**Volume per atom and density in crystals that contain iron**

I ran EAM calculations in LAMMPS 22 Jul 2025 for 15 crystals that contain iron, and the table collects the resulting volume per atom and density. The mean atomic mass is not a result of the calculations. I read it off the formula.

| crystal | mean atomic mass (u) | volume per atom (Å³) | density (g/cm³) |
|---|---|---|---|
| FeCo2Ni5 (Pm) | 58 | 11.032 | 8.79 |
| FeNi3 (Cmmm) | 58 | 11.059 | 8.71 |
| FeCo3 (P-6m2) | 58 | 11.184 | 8.64 |
| Fe2Ni5Pt (Cmmm) | 75 | 11.264 | 11.06 |
| Fe3Co2 (P4/mmm) | 57 | 11.440 | 8.29 |
| Fe4Ni (I4/mmm) | 56 | 11.444 | 8.19 |
| FeCo3Ni3Pd (P4mm) | 64 | 11.645 | 9.18 |
| FeNi2Pt (P2/m) | 92 | 11.734 | 13.03 |
| FeCoNiPt (R3m) | 92 | 11.993 | 12.76 |
| Fe4Pd (I4/mmm) | 66 | 12.179 | 8.99 |
| Fe2CoPd (P2/m) | 69 | 12.386 | 9.29 |
| FeCo2NiPd4 (Pm) | 82 | 13.208 | 10.34 |
| AlFeCu3Pd3 (P-4m2) | 74 | 13.687 | 8.99 |
| Fe2Co3Ag3 (P4mm) | 77 | 13.719 | 9.26 |
| FeAg3 (Fm-3m) | 95 | 15.996 | 9.85 |

Of all the crystals in the table, FeAg3 has the largest volume per atom, 15.996 Å³. The smallest volume per atom, 11.032 Å³, belongs to FeCo2Ni5. The mean atomic mass and the volume per atom largely move in step: the higher the one, the larger the other, as a rule. The rule does not hold for FeNi2Pt compared with AlFeCu3Pd3. Its mean atomic mass is higher (92 u versus 74 u), but its volume per atom is smaller (11.734 Å³ versus 13.687 Å³). Splitting the table in two, I get a mean volume per atom of 11.672 Å³ for the 8 crystals that contain nickel and of 12.942 Å³ for the rest.